# Volume per atom, minimum optical phonon frequency and maximum zone-centre phonon frequency without LO shift in crystals that contain germanium

Using SevenNet and SevenNet-l3i5, I worked out the volume per atom, minimum optical phonon frequency and maximum zone-centre phonon frequency without LO shift of 11 crystals that contain germanium. The results are gathered in the table. The mean atomic mass in the table follows from the formula alone, not from any calculation.

\begin{tabular}{lrrrrr}
\hline
crystal & structure & volume per atom (Å³) & mean atomic mass (u) & min. optical phonon at Γ (cm⁻¹) & max. phonon at Γ, no LO shift (cm⁻¹) \\
\hline
SiGeSn2O8 & Cmm2 & 10.6 & 39 & 146 & 793.8 \\
ZrTiSi3Ge & C2 & 15.8 & 49 & 114 & 395.3 \\
ZrV3Si2Ge2 & Pm & 15.1 & 56 & 110 & 436.8 \\
CuPd2Ge & Heusler & 14.4 & 87 & 103 & 153.7 \\
Ta3Si2Ge4 & C222 & 15.9 & 99 & 101 & 352.9 \\
Ge3Sn3N8 & R3 & 13.6 & 49 & 89 & 757.1 \\
Zr3Hf3AlGe & R-3 & 20.2 & 114 & 71 & 253.5 \\
Nb2GeC & P3m1 & 17.1 & 68 & 44 & 741.1 \\
TaNb3Ge4Sn2Sb2 & I4mm & 19.1 & 103 & 38 & 283.9 \\
ZrGe2SnO6 & Amm2 & 14.4 & 45 & -199 & 786.4 \\
Zr4GeO10 & Immm & 11.0 & 40 & -275 & 654.8 \\
\hline
\end{tabular}

- If I sort the table by maximum zone-centre phonon frequency without LO shift, SiGeSn2O8 comes out on top at 793.8 cm⁻¹ and CuPd2Ge at the bottom at 153.7 cm⁻¹.
- Crystals with a higher maximum zone-centre phonon frequency without LO shift mostly turn out to have a lower mean atomic mass.
- The tendency does not hold for Nb2GeC compared with ZrTiSi3Ge. Although the maximum zone-centre phonon frequency without LO shift of Nb2GeC is higher (741.1 cm⁻¹ against 395.3 cm⁻¹), its mean atomic mass, 68 u, is higher than the 49 u of ZrTiSi3Ge.
- Likewise, Ge3Sn3N8 has a higher maximum zone-centre phonon frequency without LO shift than Zr4GeO10 (757.1 cm⁻¹ and 654.8 cm⁻¹), while the mean atomic mass of Ge3Sn3N8, 49 u, is higher than the 40 u of Zr4GeO10.
- On average, the maximum zone-centre phonon frequency without LO shift is 745.0 cm⁻¹ for the 3 crystals that contain oxygen and 421.8 cm⁻¹ for the rest.

I list imaginary frequencies as negative numbers in the table. Wherever one appears, the structure is not stable as it stands.